The following table holds the degree of spin polarisation near the Fermi level, volume per atom and maximum atomic spin moment of 7 crystals that contain carbon. All values come from calculations with PBE in VASP 6.6.1.

| crystal | degree of spin polarisation (%) | volume per atom (Å³) | max. spin moment of an atom (μB) |
|---|---|---|---|
| Ti4Cr2CN (P-3m1) | 2.1 | 12.84 | 2.242 |
| ScFe5Sn2C2 (I4/mmm) | 14.6 | 12.97 | 1.844 |
| TiCrC (P3m1) | 16.0 | 11.28 | 0.495 |
| GdB2C2 (P4/mbm) | 19.7 | 10.55 | 6.739 |
| Mn3AlC (Pm-3m) | 42.1 | 10.97 | 1.352 |
| Mn4AlGaC4 (C2/m) | 48.2 | 10.51 | 2.322 |
| CoAgC2 (Amm2) | 49.0 | 10.89 | 1.338 |

Sorting by volume per atom, we find that the degree of spin polarisation near the Fermi level mostly falls as the volume per atom rises. A case that does not fit is the comparison of ScFe5Sn2C2 (volume per atom 12.97 Å³, degree of spin polarisation near the Fermi level 14.6 %) with Ti4Cr2CN (volume per atom 12.84 Å³, degree of spin polarisation near the Fermi level 2.1 %), where the larger volume per atom is accompanied by a higher degree of spin polarisation near the Fermi level. The volume per atom barely separates GdB2C2 (10.55 Å³) from Mn4AlGaC4 (10.51 Å³), while the degree of spin polarisation near the Fermi level does: 19.7 % against 48.2 %.